### Ionisation energy, electron affinity and band gap of films that contain phosphorus

The table below lists the ionisation energy, electron affinity and band gap of 12 films that contain phosphorus, all calculated with HSE06 in the unnamed code. Before these calculations, the crystal structures were relaxed with r2SCAN.

| crystal | crystal structure | film | ionisation energy (eV) | electron affinity (eV) | band gap (eV) |
|---|---|---|---|---|---|
| Al3GaP2N2(11-20) | P3m1 | 3.5 Å | 6.405 | 2.82 | 3.584 |
| AlP(10-10) | wurtzite | 10.0 Å | 6.183 | 3.61 | 2.570 |
| AlInP2(11-20) | R3m | 9.9 Å | 5.864 | 4.13 | 1.736 |
| Ga2In3As3P2(11-20) | R3m | 4.1 Å | 5.730 | 3.39 | 2.336 |
| GaIn3P4(010) | Cm | 10.2 Å | 5.639 | 3.91 | 1.732 |
| RhP2(100) | P2_1/c | 10.6 Å | 5.566 | 5.25 | 0.316 |
| In6SbAs2P3(10-10) | P31m | 6.5 Å | 5.542 | 4.03 | 1.513 |
| RuPSe(010) | P2_1/c | 11.8 Å | 5.012 | 4.57 | 0.439 |
| Sc2BiP(11-20) | P6_3/mmc | 5.7 Å | 4.408 | 4.06 | 0.349 |
| CsCd4P3(11-20) | R-3m | 10.9 Å | 4.275 | 3.48 | 0.799 |
| SrCaCu2P2(11-20) | P-3m1 | 8.0 Å | 3.696 | 2.35 | 1.344 |
| Ba2Sr2P2O(100) | I4/mmm | 4.8 Å | 2.473 | 1.35 | 1.126 |

- The table spans band gap values from 0.316 eV for RhP2(100) up to 3.584 eV for Al3GaP2N2(11-20).
- Crystals with a higher ionisation energy tend to have a larger band gap as well, though there are exceptions.
- Exceptions exist. Take RhP2(100): its ionisation energy, 5.566 eV, is higher than that of SrCaCu2P2(11-20), 3.696 eV. Yet its band gap, 0.316 eV, is smaller than that of SrCaCu2P2(11-20), 1.344 eV.
- The ionisation energy of GaIn3P4(010) is 5.639 eV, almost the same as the 5.566 eV of RhP2(100). Their band gap values are clearly apart, though, at 1.732 eV and 0.316 eV.
- Of the crystals listed, 3 contain aluminium. Their mean band gap is 2.630 eV, while the others have a mean of 1.106 eV.